Gap between filled and empty levels, outward shift of the neighbours and maximum shift of a host atom of point defects in crystals that contain zinc: calculated values

Listed below are 15 point defects in crystals that contain zinc together with their gap between filled and empty levels, outward shift of the neighbours and maximum shift of a host atom. These quantities were computed with PBEsol, and the calculations were run in the unnamed plane-wave code.

```
crystal      crystal structure                                               defect  gap between filled and empty levels (eV)  mean outward shift of neighbours (Å)  max. shift of a host atom (Å)
ZnIn2Te4                   I-4           In vacancy (site 2 of 2), cell of 34 atoms                                     0.135                                −0.659                          1.015
ZnHg2Te3                    Cm           Te vacancy (site 4 of 6), cell of 23 atoms                                     0.394                                −0.590                          3.538
Zn2Cd2HgS5                 R3m  S vacancy (next to 3 Cd and 1 Zn), cell of 29 atoms                                     0.772                                −0.342                          0.510
Zn2CdSe3                P6_3mc                         Cd vacancy, cell of 47 atoms                                     0.000                                −0.283                          0.301
Zn2TeSe                  P-4m2                  Zn-on-Te antisite, cell of 32 atoms                                     0.976                                −0.211                          0.656
Zn5Cd5Te8S2                 Cm           Zn vacancy (site 5 of 5), cell of 39 atoms                                     0.000                                −0.203                          0.412
ZnCd3Te2S2                Cmm2                  Cd-on-Te antisite, cell of 32 atoms                                     0.876                                −0.154                          0.825
MgZnO2                     R3m  O vacancy (next to 1 Mg and 3 Zn), cell of 27 atoms                                     2.082                                −0.142                          0.208
Zn3GaInO6                  R3m            O vacancy (site 2 of 6), cell of 32 atoms                                     0.382                                −0.132                          0.237
Zn2CdO3                   P3m1            O vacancy (site 5 of 6), cell of 47 atoms                                     0.000                                −0.130                          0.327
Zn5Se2S3                   R3m            S vacancy (site 1 of 3), cell of 29 atoms                                     1.549                                −0.115                          0.697
Mg2Zn3CdO6                P3m1                  Zn-on-Cd antisite, cell of 48 atoms                                     1.414                                −0.105                          0.115
Mg5Zn2O7                  C2/m  O vacancy (next to 5 Mg and 1 Zn), cell of 55 atoms                                     2.091                                −0.015                          0.445
MgZn4O5                    I-4                  Mg-on-Zn antisite, cell of 40 atoms                                     1.227                                −0.004                          0.015
MgZnCdO3                  P3m1    Mg-on-Zn antisite (site 2 of 2), cell of 36 atoms                                     0.427                                 0.001                          0.029
```

- A larger outward shift of the neighbours is, for the most part, accompanied by a smaller maximum shift of a host atom.
- The S vacancy in Zn5Se2S3 and the Cd vacancy in Zn2CdSe3 do not follow the tendency. The outward shift of the neighbours is −0.115 Å for the S vacancy in Zn5Se2S3 and −0.283 Å for the Cd vacancy in Zn2CdSe3, so larger for the S vacancy in Zn5Se2S3, while the maximum shift of a host atom of the S vacancy in Zn5Se2S3 (0.697 Å) is larger than that of the Cd vacancy in Zn2CdSe3 (0.301 Å).
- Among the crystals in the table, 7 contain oxygen. Their mean outward shift of the neighbours is −0.075 Å, compared with −0.320 Å for the remainder.
- Of all the entries, the Mg-on-Zn antisite in MgZnCdO3 shows the largest outward shift of the neighbours (0.001 Å), while the In vacancy in ZnIn2Te4 shows the smallest outward shift of the neighbours (−0.659 Å).